Listed below are the bulk modulus, mean nearest-neighbour distance and formation energy of 11 crystals that contain arsenic, each of them calculated at the PET-OMAD-S level with UPET.

<table>
<tr><th>crystal</th><th>structure</th><th>bulk modulus (GPa)</th><th>mean nearest-neighbour distance (Å)</th><th>formation energy (eV/atom)</th></tr>
<tr><td>Al2BAsP2</td><td>I-4m2</td><td>96</td><td>2.2253</td><td>-0.2360</td></tr>
<tr><td>Ga2In3Sb4As</td><td>R3m</td><td>45</td><td>2.6591</td><td>-0.1029</td></tr>
<tr><td>Ga5InAs2P4</td><td>P1</td><td>70</td><td>2.3844</td><td>-0.3322</td></tr>
<tr><td>CdAs2</td><td>I4_122</td><td>41</td><td>2.5288</td><td>-0.0413</td></tr>
<tr><td>Al3Ga5InSb3As6</td><td>P31m</td><td>58</td><td>2.4950</td><td>-0.2439</td></tr>
<tr><td>Al3BAs2P2</td><td>P3m1</td><td>85</td><td>2.2486</td><td>-0.2732</td></tr>
<tr><td>Al3Ga2AsN4</td><td>R3m</td><td>142</td><td>1.9651</td><td>-0.7153</td></tr>
<tr><td>AlGa2In3As6</td><td>C222</td><td>59</td><td>2.5134</td><td>-0.2575</td></tr>
<tr><td>Al6Sb5As</td><td>Pm</td><td>53</td><td>2.5974</td><td>-0.1563</td></tr>
<tr><td>AlIn4As3P2</td><td>Cm</td><td>61</td><td>2.5120</td><td>-0.2467</td></tr>
<tr><td>Pt2AsN3</td><td>P2_1</td><td>145</td><td>1.7505</td><td>0.3337</td></tr>
</table>

Of all the crystals listed, Pt2AsN3 shows the highest bulk modulus (145 GPa), while the lowest bulk modulus belongs to CdAs2 (41 GPa). In most cases, a crystal whose mean nearest-neighbour distance is larger than that of another has the lower bulk modulus of the two, though some pairs depart from this pattern. Ga2In3Sb4As runs against this tendency: its mean nearest-neighbour distance of 2.6591 Å is larger than that of CdAs2 (2.5288 Å), yet its bulk modulus, 45 GPa, is higher than the 41 GPa found for CdAs2. For the 3 crystals that contain antimony, the bulk modulus averages 52 GPa, whereas for the remaining crystals it averages 87 GPa. These results say nothing about whether each crystal can be made in practice, and some of the structures considered are purely hypothetical.